A table of crystals of space group P-6m2 that contain antimony with their density, formation energy and volume per atom

The table lists 11 crystals of space group P-6m2 that contain antimony with their density, formation energy and volume per atom, calculated with PBEsol in VASP. Unlike the other columns, the mean atomic mass comes directly from the formula, not from the calculations.

| crystal | density (g/cm³) | formation energy (eV/atom) | mean atomic mass (u) | volume per atom (Å³) |
|---|---|---|---|---|
| AgAu4Sb | 15.3 | 0.040 | 169.59 | 18.3 |
| MgZnGeSb2 | 5.2 | 0.035 | 81.17 | 25.8 |
| LiIn3Fe6Sb3 | 8.3 | 0.024 | 80.90 | 16.2 |
| In7Sb | 7.4 | 0.020 | 115.69 | 26.0 |
| InAg2Sb | 8.4 | 0.005 | 113.08 | 22.4 |
| Mg14ZnSb | 2.5 | -0.032 | 32.96 | 21.8 |
| InCu2Sb | 8.2 | -0.036 | 90.92 | 18.3 |
| InSbS2 | 4.9 | -0.051 | 75.17 | 25.3 |
| InAu2Sb | 11.7 | -0.166 | 157.63 | 22.4 |
| K2Hg2BiSb | 6.4 | -0.327 | 135.02 | 35.1 |
| Y4Sb2S3 | 4.8 | -1.570 | 77.26 | 26.5 |

A higher mean atomic mass tends to go with a higher density in this table. The tendency does not hold for K2Hg2BiSb and LiIn3Fe6Sb3. Although K2Hg2BiSb has the higher mean atomic mass, 135.02 u compared with 80.90 u, its density of 6.4 g/cm³ is lower than the 8.3 g/cm³ of LiIn3Fe6Sb3. More room per atom makes K2Hg2BiSb less dense than LiIn3Fe6Sb3. The volume per atom is 35.1 Å³ for K2Hg2BiSb and 16.2 Å³ for LiIn3Fe6Sb3, and this more than offsets the higher mean atomic mass of K2Hg2BiSb.